I calculated the band gap and volume per atom of 8 crystals of three elements with PBEsol in the unnamed plane-wave code, and the results are in the table below.

\begin{tabular}{lrrr}
\hline
crystal & structure & band gap (eV) & volume per atom (Å³) \\
\hline
YFeS2 & I222 & 0.0 & 21.65 \\
SrLi4P2 & R-3m & 0.9 & 17.32 \\
CsCr3Sb5 & P6/mmm & 0.0 & 26.21 \\
GeSb4Te7 & P-3m1 & 0.1 & 30.53 \\
Cs2GeF6 & Fm-3m & 6.3 & 19.95 \\
SrSnS3 & cubic perovskite & 0.0 & 24.63 \\
K2SnBr6 & Fm-3m & 1.0 & 32.41 \\
TlBiTe2 & R-3m & 0.2 & 33.75 \\
\hline
\end{tabular}

In this table, the volume per atom and the band gap are not related in any clear way.